# A look at maximum zone-centre phonon frequency without LO shift, longitudinal speed of sound and density in crystals of space group R-3m that contain platinum

Collected below are 9 crystals of space group R-3m that contain platinum and their maximum zone-centre phonon frequency without LO shift, longitudinal speed of sound and density, each value the result of a PET-OMAD-S calculation in UPET 0.3.1.

| crystal | max. phonon at Γ, no LO shift (cm⁻¹) | longitudinal speed of sound (km/s) | density (g/cm³) |
|---|---|---|---|
| CoPtO2 | 709.4 | 5.80 | 11.792 |
| NaPt2S3 | 348.7 | 2.89 | 6.979 |
| Al4CuPt | 291.9 | 5.17 | 6.186 |
| Cu5Pt3 | 253.3 | 4.42 | 14.482 |
| Pd5Pt3 | 239.1 | 4.36 | 15.823 |
| Cu2AgPt | 234.3 | 4.29 | 12.984 |
| NaPt4Sb2 | 202.9 | 2.60 | 12.742 |
| Ag5Pt3 | 202.0 | 4.00 | 14.760 |
| NbPt | 171.5 | 4.48 | 14.870 |

As a rule, the density falls as the maximum zone-centre phonon frequency without LO shift rises in this table. CoPtO2 and Al4CuPt go against this tendency. CoPtO2 has the higher maximum zone-centre phonon frequency without LO shift (709.4 cm⁻¹ against 291.9 cm⁻¹), yet its density is higher than that of Al4CuPt: 11.792 g/cm³ compared with 6.186 g/cm³. Pd5Pt3 tops the list for density with 15.823 g/cm³, while Al4CuPt comes last with 6.186 g/cm³.